This table covers 13 crystals of space group C222_1. The columns give formation energy and band gap, calculated with PBE in VASP. The column for mean atomic mass is not a result of the calculations. It is taken from the formula.

| crystal | formation energy (eV/atom) | mean atomic mass (u) | band gap (eV) |
|---|---|---|---|
| Sc3TaO7 | -3.27 | 39 | 3.424 |
| TiSiO4 | -2.91 | 23 | 3.796 |
| Al3As2P | -0.53 | 44 | 1.490 |
| Ga3AsP2 | -0.39 | 58 | 1.088 |
| In3Sb2As | -0.15 | 110 | 0.000 |
| Si3GeC2 | 0.17 | 30 | 0.331 |
| GaPO4 | -2.13 | 27 | 4.412 |
| Li2AlGaO4 | -2.39 | 22 | 3.837 |
| TiTaSiC3 | -0.02 | 49 | 0.000 |
| Ga3Sb2P | -0.21 | 81 | 0.182 |
| GeSn3C2 | 0.69 | 75 | 0.000 |
| Si2C | 0.36 | 23 | 0.000 |
| SiCO4 | -1.81 | 17 | 6.384 |

Crystals with a higher formation energy mostly have a smaller band gap. Compare SiCO4 and Sc3TaO7. For SiCO4, the formation energy is -1.81 eV/atom, for Sc3TaO7 it is -3.27 eV/atom. So the formation energy of SiCO4 is higher. But the band gap of SiCO4, 6.384 eV, is larger than that of Sc3TaO7, 3.424 eV. The mean band gap is 4.371 eV for the 5 crystals that contain oxygen. It is 0.386 eV for the rest.